The minimum optical phonon frequency, refractive index and maximum zone-centre phonon frequency without LO shift of 14 crystals that contain oxygen were calculated with PBEsol, using Quantum ESPRESSO, and are collected in the table. Unlike the other quantities, the mean atomic mass is obtained from the formula rather than from the calculations.

```
crystal	structure	min. optical phonon at Γ (cm⁻¹)	mean atomic mass (u)	long-wavelength refractive index	max. phonon at Γ, no LO shift (cm⁻¹)
YHO2	Pnma	74	30.5	1.892	2972
TiSi2O6	C222	-54	22.2	1.664	1147
SnSiO4	I-4	121	35.1	1.626	929
NaNbO3	R3c	81	32.8	2.323	905
ZnO2	Pa-3	127	32.5	2.049	889
Ba2CdWO6	Fm-3m	-98	66.7	2.209	838
SnSiO4	P2_1/c	137	35.1	2.022	819
Ba2LaTaO6	Pmm2	35	69.1	2.051	783
SnO2	P3_121	97	50.2	1.982	758
AgAsO2	C2	52	53.7	2.167	739
Li2ZrO3	C2/c	103	25.5	2.049	721
SrCu2O2	I4_1/amd	51	49.3	2.509	616
TaAgO3	cubic perovskite	47	67.4	2.579	565
NaRhO2	R-3m	175	39.5	2.609	514
```

The refractive index ranges from 1.626 for SnSiO4 (I-4) to 2.609 for NaRhO2. The data show a tendency for the refractive index to be lower in crystals whose maximum zone-centre phonon frequency without LO shift is higher.

Comparing NaNbO3 with SnO2 gives a counterexample. The maximum zone-centre phonon frequency without LO shift of NaNbO3 (905 cm⁻¹) exceeds that of SnO2 (758 cm⁻¹), while the refractive index of NaNbO3 (2.323) is higher than that of SnO2 (1.982). Averaged over the 3 crystals that contain silicon, the refractive index is 1.771. For the remaining crystals, the mean is 2.220.

A negative value in the phonon frequency table represents an imaginary frequency and shows that the structure, as given, is not stable.